## Computed formation energy, density and mean nearest-neighbour distance for crystals that contain palladium

Below, 10 crystals that contain palladium with their formation energy, density and mean nearest-neighbour distance, each value calculated at the PBE level in VASP.

```
crystal       structure  formation energy (eV/atom)  density (g/cm³)  mean nearest-neighbour distance (Å)
HgPd              P2_13                     −0.0832           13.571                                 2.83
PdIrGe2            P2_1                     −0.2327           11.910                                 2.61
Fe3Pd2           P4/mmm                     −0.0254            9.389                                 2.62
NiPdGe2          P2_1/c                     −0.3415            8.429                                 2.43
PdSe             P4_2/m                     −0.3271            7.513                                 2.47
Co4NiPdGe2O8       C2/m                     −0.9304            6.703                                 1.93
Ni3PdSi8         P4/mmm                     −0.3074            4.948                                 2.38
Cs2PdAs2           Cmcm                     −0.5298            4.872                                 2.93
Ca4PdO6            R-3c                     −2.3190            4.198                                 2.18
Li2PdP2O7          Imma                     −2.0081            3.122                                 1.66
```

Of all entries, Cs2PdAs2 has the largest mean nearest-neighbour distance, at 2.93 Å. Li2PdP2O7 has the smallest, at 1.66 Å. There is a positive tendency between formation energy and mean nearest-neighbour distance. Where the formation energy is higher, the mean nearest-neighbour distance is mostly larger too. PdIrGe2 and Cs2PdAs2 do not fit the tendency. The formation energy of PdIrGe2 is higher (−0.2327 eV/atom against −0.5298 eV/atom), while its mean nearest-neighbour distance is smaller (2.61 Å against 2.93 Å).